## Values of density, maximum zone-centre phonon frequency without LO shift and minimum direct gap for crystals of three elements

The following 13 crystals of three elements are shown with density, maximum zone-centre phonon frequency without LO shift and minimum direct gap. The calculations used PBEsol and were run in VASP. Unlike the other values, the mean atomic mass follows directly from the formula.

\begin{tabular}{lrrrr}
\hline
crystal & density (g/cm³) & mean atomic mass (u) & max. phonon at Γ, no LO shift (cm⁻¹) & minimum direct gap (eV) \\
\hline
BaICl (half-Heusler) & 4.198 & 100 & 109 & 4.386 \\
K2CO3 (P6\_3/mcm) & 2.580 & 23 & 1391 & 4.271 \\
Li2CO3 (P6\_3/mcm) & 2.545 & 12 & 1412 & 4.112 \\
Mg5ZnO6 (Cmmm) & 4.163 & 24 & 562 & 3.804 \\
TiSnO4 (I-4m2) & 5.027 & 38 & 761 & 2.708 \\
Li8SO3 (P-42m) & 1.341 & 11 & 769 & 2.636 \\
YGaN2 (I-42d) & 5.962 & 47 & 633 & 2.468 \\
Mg3CdS4 (P3m1) & 2.818 & 39 & 384 & 2.212 \\
CsAuO (Cmcm) & 6.441 & 115 & 530 & 1.613 \\
Sc2AlN3 (Cmc2\_1) & 3.628 & 26 & 711 & 0.707 \\
Y2GaN3 (I4/mmm) & 6.132 & 48 & 709 & 0.688 \\
Zn4HgTe5 (R3m) & 6.253 & 110 & 195 & 0.417 \\
Sc2InN3 (P4/mmm) & 5.841 & 41 & 620 & 0.260 \\
\hline
\end{tabular}

The maximum zone-centre phonon frequency without LO shift is highest for Li2CO3 (1412 cm⁻¹) and lowest for BaICl (109 cm⁻¹). Crystals with a higher maximum zone-centre phonon frequency without LO shift mostly have a lower mean atomic mass. This does not hold for Y2GaN3 and Mg5ZnO6. Y2GaN3 has the higher maximum zone-centre phonon frequency without LO shift of the two, 709 cm⁻¹ against 562 cm⁻¹. Its mean atomic mass of 48 u is higher than the 24 u of Mg5ZnO6. YGaN2 and Mg3CdS4 likewise do not follow the tendency. With 633 cm⁻¹, the maximum zone-centre phonon frequency without LO shift of YGaN2 is higher than the 384 cm⁻¹ of Mg3CdS4. Its mean atomic mass of 47 u is nonetheless higher than 39 u. Of these crystals, 6 contain oxygen. Their mean maximum zone-centre phonon frequency without LO shift is 904 cm⁻¹, against 480 cm⁻¹ for the others.